## Results for crystals that contain magnesium: volume per atom and effective electron mass

The table below lists the volume per atom and effective electron mass of 13 crystals that contain magnesium, which I calculated with r2SCAN in the unnamed plane-wave code.

| crystal | structure | volume per atom (Å³) | electron mass (mₑ) |
|---|---|---|---|
| MgZnO2 | Cm | 11.8 | 0.30 |
| MgCuAgSiSe4 | I-4 | 23.5 | 0.16 |
| MgZn3Se4 | Cc | 23.6 | 0.15 |
| Mg2Cd2HgTe5 | C2 | 34.7 | 0.14 |
| MgZn2PbTe4 | P-4m2 | 34.0 | 0.26 |
| Mg4TeSe2S | P3m1 | 27.1 | 0.24 |
| Mg2ZrTiO6 | P4/mmm | 12.4 | 0.33 |
| MgZn5Te5S | P3m1 | 27.8 | 0.22 |
| MgS | wurtzite | 22.7 | 0.28 |
| MgVO3 | Cmcm | 13.9 | 2.34 |
| MgSiSnO5 | Amm2 | 11.1 | 0.38 |
| MgP2O6 | C2/m | 11.2 | 0.47 |
| Mg4ZnO5 | Immm | 9.4 | 0.36 |

If I compare two crystals from the table, the one with the larger effective electron mass more often than not has the smaller volume per atom. Not every pair fits. For MgZn2PbTe4 and MgCuAgSiSe4 the effective electron mass is 0.26 mₑ and 0.16 mₑ, the volume per atom 34.0 Å³ and 23.5 Å³, so MgZn2PbTe4 has the larger volume per atom in spite of its larger effective electron mass. Here is another case that does not fit. Compared with Mg4ZnO5, MgVO3 has the larger effective electron mass, 2.34 mₑ against 0.36 mₑ, and still its volume per atom is larger: 13.9 Å³ as opposed to 9.4 Å³. Of the crystals in the table, MgVO3 has the largest effective electron mass (2.34 mₑ) and Mg2Cd2HgTe5 the smallest (0.14 mₑ).